## Crystals of space group Pmm2: volume per atom and density of states near the Fermi level

The table lists the volume per atom and density of states near the Fermi level of 13 crystals of space group Pmm2. All values were calculated with rev-vdW-DF2 in VASP.

| crystal | volume per atom (Å³) | DOS within 0.2 eV of the Fermi level (states/eV per atom) |
|---|---|---|
| Cd2Sn2Te3Se | 28.9 | 0.22 |
| Cr2PIBr2 | 24.4 | 0.32 |
| Zn4Se3S | 20.7 | 0.16 |
| Co2SeI2O | 20.5 | 1.02 |
| FeCoTeSe | 19.6 | 0.55 |
| InBSbN | 18.8 | 0.34 |
| Ni2SBr2O | 18.5 | 0.48 |
| GaB3Sb2N2 | 16.5 | 0.18 |
| AlBSbN | 16.4 | 0.24 |
| FeBiSO2 | 15.2 | 0.51 |
| FeAsSO2 | 14.3 | 0.41 |
| B3SbN4 | 13.3 | 0.22 |
| TiSiC2 | 11.3 | 0.40 |

- The volume per atom spans from 11.3 Å³ for TiSiC2 to 28.9 Å³ for Cd2Sn2Te3Se.
- The density of states near the Fermi level and the volume per atom show no clear relation in this table.
- The 4 crystals that contain selenium have a mean volume per atom of 22.4 Å³. The rest average 16.5 Å³.